### Computed density, band gap and minimum optical phonon frequency of selected crystals that contain oxygen

This table gives calculated values of the density, band gap and minimum optical phonon frequency for 15 crystals that contain oxygen. All calculations were carried out with revPBE in SIESTA 5.4.2.

| crystal | density (g/cm³) | band gap (eV) | min. optical phonon at Γ (cm⁻¹) |
|---|---|---|---|
| LiRhO2 (Fd-3m) | 5.841 | 1.31 | 166 |
| CuRhO2 (I4_1/amd) | 7.445 | 0.00 | 44 |
| MgTiAl2O6 (R-3) | 3.551 | 3.10 | 135 |
| ZrSiO4 (Cmmm) | 4.741 | 1.31 | 131 |
| BaSnO3 (cubic perovskite) | 6.697 | 0.00 | 112 |
| Cu2O (Pn-3m) | 5.770 | 0.37 | 88 |
| SiO2 (P3_221) | 2.490 | 5.78 | 109 |
| In2O3 (R-3c) | 6.694 | 0.71 | 114 |
| HfNb2O6 (C222) | 3.498 | 0.00 | 39 |
| HgAs2O6 (P-31m) | 6.640 | 0.76 | 87 |
| CsClO4 (F-43m) | 2.775 | 5.25 | 24 |
| NaNbO3 (R3m) | 4.180 | 2.29 | 108 |
| HfSnO4 (Cmmm) | 7.662 | 1.83 | 113 |
| SiGeO4 (Cmmm) | 4.997 | 2.13 | 156 |
| Ga2O3 (R-3c) | 5.983 | 2.08 | 144 |

The highest minimum optical phonon frequency here is that of LiRhO2, 166 cm⁻¹, and the lowest is found for CsClO4, 24 cm⁻¹. The minimum optical phonon frequency and the band gap do not appear to be related in any clear way for these crystals. SiO2 and NaNbO3 have nearly the same minimum optical phonon frequency (109 cm⁻¹ and 108 cm⁻¹), but clearly different values of band gap: 5.78 eV and 2.29 eV.

As is usual for revPBE, the calculated band gaps are likely to be smaller than measured ones. With revPBE, calculated volumes tend to be slightly larger than measured ones, so the densities come out slightly low.